The table lists the maximum atomic spin moment and gap between filled and empty levels of 9 point defects in crystals that contain oxygen. All values were calculated with PBE in CP2K. Each crystal structure was first relaxed with PBEsol. The present values were calculated afterwards.

| crystal | crystal structure | defect | max. spin moment of an atom (μB) | gap between filled and empty levels (eV) |
|---|---|---|---|---|
| NiO | R-3m | Ni vacancy, cell of 27 atoms | 1.4 | 0.000 |
| W3MoO12 | P4 | 8.33% N | 0.7 | 0.000 |
| TaNbO5 | Pm | 10% N | 0.7 | 0.000 |
| Li2TaNbO6 | R3 | Li vacancy (site 2 of 2), cell of 39 atoms | 0.1 | 0.000 |
| MgZn4Cd3O8 | P3m1 | 25% Ni | 1.6 | 0.000 |
| Ta2O5 | C2/c | 10% N | 0.8 | 0.025 |
| Na5ReO6 | C2/m | Na vacancy (site 2 of 3), cell of 35 atoms | 0.3 | 0.104 |
| Si3GeO8 | C2 | Si vacancy (site 1 of 2), cell of 23 atoms | 0.9 | 0.903 |
| HfO2 | P2_12_12 | 12.5% N | 0.8 | 1.183 |

No crystal in the table exceeds the maximum atomic spin moment of MgZn4Cd3O8 with 25% Ni, which is 1.6 μB. None falls below that of the Li vacancy in Li2TaNbO6, which is 0.1 μB. In this table, the maximum atomic spin moment does not follow the gap between filled and empty levels in any clear way. Split the table into the 3 crystals that contain tantalum and the others. The mean maximum atomic spin moment is 0.5 μB in the first group. It is 0.9 μB in the second.